## Calculated maximum shift of a host atom and defect formation energy of point defects in crystals that contain nitrogen

The table lists the maximum shift of a host atom and defect formation energy of 15 point defects in crystals that contain nitrogen, calculated with PET-MAD-S 1.6+D3(BJ) in UPET 0.3.1.

<table>
<tr><th>crystal</th><th>crystal structure</th><th>defect</th><th>max. shift of a host atom (Å)</th><th>defect formation energy (eV)</th></tr>
<tr><td>SiGeSnN4</td><td>Pm</td><td>Si-on-Sn antisite (site 1 of 2), cell of 28 atoms</td><td>0.406</td><td>-4.3</td></tr>
<tr><td>AlIn2N3</td><td>P3m1</td><td>N vacancy (site 6 of 6), cell of 47 atoms</td><td>0.357</td><td>3.3</td></tr>
<tr><td>GaInN2</td><td>P3m1</td><td>In-on-Ga antisite (site 1 of 4), cell of 48 atoms</td><td>0.168</td><td>0.8</td></tr>
<tr><td>Al2Ga3InN6</td><td>P3m1</td><td>In-on-Ga antisite (site 2 of 3), cell of 36 atoms</td><td>0.161</td><td>1.4</td></tr>
<tr><td>Ge3N4</td><td>P31c</td><td>Li interstitial, cell of 29 atoms</td><td>0.159</td><td>-1.7</td></tr>
<tr><td>Hf3N4</td><td>I-43d</td><td>N vacancy, cell of 27 atoms</td><td>0.123</td><td>3.8</td></tr>
<tr><td>YSc2GaN4</td><td>R3m</td><td>Y-on-Ga antisite, cell of 32 atoms</td><td>0.116</td><td>-2.5</td></tr>
<tr><td>YSc4N5</td><td>Immm</td><td>N vacancy (site 1 of 3), cell of 29 atoms</td><td>0.112</td><td>4.5</td></tr>
<tr><td>ScAlInN3</td><td>P3m1</td><td>N vacancy (next to 3 In and 3 Sc), −1.5% biaxial strain in the (0001) plane, cell of 23 atoms</td><td>0.087</td><td>2.8</td></tr>
<tr><td>SiGe5N8</td><td>Pm</td><td>Si-on-Ge antisite (site 5 of 5), cell of 28 atoms</td><td>0.085</td><td>-2.5</td></tr>
<tr><td>Si2GeN4</td><td>P2_1/m</td><td>Si-on-Ge antisite, cell of 28 atoms</td><td>0.083</td><td>-2.6</td></tr>
<tr><td>Y9Sc2InN12</td><td>C2/m</td><td>Sc-on-Y antisite (site 3 of 4), cell of 24 atoms</td><td>0.069</td><td>-0.1</td></tr>
<tr><td>Si3Ge3N8</td><td>R-3m</td><td>Si-on-Ge antisite, cell of 28 atoms</td><td>0.063</td><td>-2.6</td></tr>
<tr><td>Y2ScInN4</td><td>R3m</td><td>Sc-on-In antisite, cell of 32 atoms</td><td>0.044</td><td>-4.3</td></tr>
<tr><td>TaNb5N6</td><td>Pmm2</td><td>N vacancy (site 1 of 4), cell of 23 atoms</td><td>0.032</td><td>3.8</td></tr>
</table>

The maximum shift of a host atom ranges from 0.032 Å for the N vacancy in TaNb5N6 to 0.406 Å for the Si-on-Sn antisite in SiGeSnN4. No clear trend links the maximum shift of a host atom to the defect formation energy among these crystals.

The energies listed are for neutral defects, and the atoms removed or added are exchanged with the pure elements.